The table lists the work function, density of states near the Fermi level and maximum atomic spin moment of 17 films that contain iron, calculated with PBEsol in VASP 6.6.1.

```
crystal        crystal structure                     film  work function (eV)  DOS within 0.2 eV of the Fermi level (states/eV per atom)  max. spin moment of an atom (μB)
FeCoIr(0001)                   –  12 Å, Ir at the surface               5.307                                                        1.3                             2.004
FePd3(111)            Cu3Au type                    6.6 Å               5.121                                                        0.9                             3.275
Fe2Co3(0001)                   –  10 Å, Fe at the surface               5.116                                                        1.1                             2.292
Fe5Ni(010)                  Cmmm                    5.9 Å               4.989                                                        1.0                             2.731
Fe2CoRh(110)             Heusler                    8.2 Å               4.934                                                        0.8                             3.036
Fe3Co(110)                P4/mmm                    7.9 Å               4.933                                                        0.8                             2.697
Fe5CoNi2(010)               Cmm2                    3.8 Å               4.875                                                        1.2                             2.822
Fe2Ni(10-11)           CdI2 type                    4.0 Å               4.855                                                        1.1                             2.722
MnFeNi2(110)                Pmmm                    8.1 Å               4.842                                                        1.2                             3.448
FeNi2(110)                I4/mmm                    3.5 Å               4.812                                                        1.1                             2.918
Fe5Ni4Pt(110)             P4/mmm                    3.6 Å               4.807                                                        1.1                             2.949
Fe7Mo2(001)                    –  13 Å, Mo at the surface               4.781                                                        1.0                             2.401
GaFe6Sn(0001)                  –   8 Å, Ga at the surface               4.773                                                        0.8                             2.481
FeNi3(311)            Cu3Au type                    6.3 Å               4.684                                                        1.1                             3.013
Fe3NiB2(110)                Fmm2                    3.6 Å               4.520                                                        0.7                             2.493
Fe2Au(111)                     –   7 Å, Fe at the surface               4.422                                                        1.6                             2.969
FeMoSi2(100)                P2_1                    9.3 Å               3.945                                                        0.8                             1.516
```

Sorting by density of states near the Fermi level gives no consistent order in maximum atomic spin moment.